## Crystals that contain silicon and their minimum optical phonon frequency and transverse speed of sound

For each of 17 crystals that contain silicon, the minimum optical phonon frequency and transverse speed of sound were calculated using MACE-MPA-0 as implemented in MACE, and the results are collected in the following table.

```json
[
  {"crystal": "PdPt3SiGe3", "structure": "Pm", "min. optical phonon at Γ (cm⁻¹)": 41.0, "transverse speed of sound (km/s)": 2.0},
  {"crystal": "K2Si2Pb2O7", "structure": "P-3", "min. optical phonon at Γ (cm⁻¹)": 42.5, "transverse speed of sound (km/s)": 2.1},
  {"crystal": "Hf2NbSiC4", "structure": "P3m1", "min. optical phonon at Γ (cm⁻¹)": 50.7, "transverse speed of sound (km/s)": 2.3},
  {"crystal": "Co3PtSi2Ge2", "structure": "Amm2", "min. optical phonon at Γ (cm⁻¹)": 78.5, "transverse speed of sound (km/s)": 2.4},
  {"crystal": "Ti3PtSi4", "structure": "Pm", "min. optical phonon at Γ (cm⁻¹)": 69.6, "transverse speed of sound (km/s)": 2.6},
  {"crystal": "PdIrSi2", "structure": "Pmn2_1", "min. optical phonon at Γ (cm⁻¹)": 72.5, "transverse speed of sound (km/s)": 2.8},
  {"crystal": "Si3GeP4SeO", "structure": "P1", "min. optical phonon at Γ (cm⁻¹)": 60.0, "transverse speed of sound (km/s)": 3.0},
  {"crystal": "CoNi5Ir2Si8", "structure": "Pm", "min. optical phonon at Γ (cm⁻¹)": 77.3, "transverse speed of sound (km/s)": 3.0},
  {"crystal": "HfSiN2O", "structure": "Cc", "min. optical phonon at Γ (cm⁻¹)": 112.2, "transverse speed of sound (km/s)": 3.1},
  {"crystal": "InFe2Co4Si", "structure": "R-3m", "min. optical phonon at Γ (cm⁻¹)": 124.7, "transverse speed of sound (km/s)": 3.1},
  {"crystal": "NbVSi2", "structure": "Pmmm", "min. optical phonon at Γ (cm⁻¹)": -144.6, "transverse speed of sound (km/s)": 3.5},
  {"crystal": "Zr3Si3N8", "structure": "C2", "min. optical phonon at Γ (cm⁻¹)": 98.4, "transverse speed of sound (km/s)": 3.6},
  {"crystal": "Hf2SiGeO8", "structure": "Pm", "min. optical phonon at Γ (cm⁻¹)": 91.9, "transverse speed of sound (km/s)": 3.8},
  {"crystal": "ZrHfMoSi6", "structure": "P2", "min. optical phonon at Γ (cm⁻¹)": 110.2, "transverse speed of sound (km/s)": 3.9},
  {"crystal": "MoSiGe", "structure": "C2/m", "min. optical phonon at Γ (cm⁻¹)": 155.2, "transverse speed of sound (km/s)": 4.4},
  {"crystal": "Sc2SiO5", "structure": "Cmc2_1", "min. optical phonon at Γ (cm⁻¹)": 112.4, "transverse speed of sound (km/s)": 4.5},
  {"crystal": "Al4SiO8", "structure": "C2/m", "min. optical phonon at Γ (cm⁻¹)": 174.9, "transverse speed of sound (km/s)": 5.6}
]
```

Across the table, the minimum optical phonon frequency is highest for Al4SiO8 (174.9 cm⁻¹) and lowest for NbVSi2 (-144.6 cm⁻¹). On the whole, the transverse speed of sound tends to be higher where the minimum optical phonon frequency is higher. A comparison of Co3PtSi2Ge2 and NbVSi2 runs against this tendency. Co3PtSi2Ge2 has the higher minimum optical phonon frequency of the two (78.5 cm⁻¹ against -144.6 cm⁻¹), while its transverse speed of sound (2.4 km/s) is lower than that of NbVSi2 (3.5 km/s). The table follows the usual convention of reporting imaginary phonon frequencies as negative values. A structure with such a frequency is not stable in this form.